## Results for films with (010) faces: net spin moment per atom, surface energy and density of states near the Fermi level

Using VASP with PBEsol, we calculated the net spin moment per atom, surface energy and density of states near the Fermi level of 9 films with (010) faces. The table summarizes the values.

```
crystal          crystal structure    film  net moment per atom (μB)  surface energy (J/m²)  DOS within 0.2 eV of the Fermi level (states/eV per atom)
MnW(010)                      Cmmm  10.7 Å                     0.644                  3.172                                                        1.1
FeCoNi(010)                   Imm2   7.0 Å                     1.696                  2.765                                                        1.2
Fe5CoNi2(010)                 Cmm2   5.8 Å                     2.069                  2.643                                                        1.0
NiCuRu(010)                   Imm2   5.4 Å                     0.444                  2.465                                                        1.4
Zr2Ti2CrN5(010)               Immm   6.5 Å                     0.275                  1.438                                                        0.4
FeTe2(010)                    Pnnm  15.4 Å                     0.203                  1.052                                                        0.6
CrSb2(010)                    Pnnm   6.8 Å                     1.178                  0.987                                                        0.7
ZrVSe4(010)                     Pc  19.0 Å                     0.168                  0.949                                                        0.4
V2CoSe4(010)                  C2/m   5.0 Å                     0.144                  0.681                                                        0.6
```

In most cases, a higher surface energy goes together with a larger net spin moment per atom. Comparing MnW(010) with Fe5CoNi2(010) shows an exception. The surface energy of MnW(010) is higher (3.172 J/m² against 2.643 J/m²), while its net spin moment per atom is smaller (0.644 μB against 2.069 μB). NiCuRu(010) and CrSb2(010) likewise go against the tendency. With a surface energy of 2.465 J/m², NiCuRu(010) is above CrSb2(010) at 0.987 J/m². Even so, the net spin moment per atom of NiCuRu(010) is smaller: 0.444 μB against 1.178 μB. The mean net spin moment per atom is 1.403 μB for the 3 crystals that contain nickel, and 0.435 μB for all the others.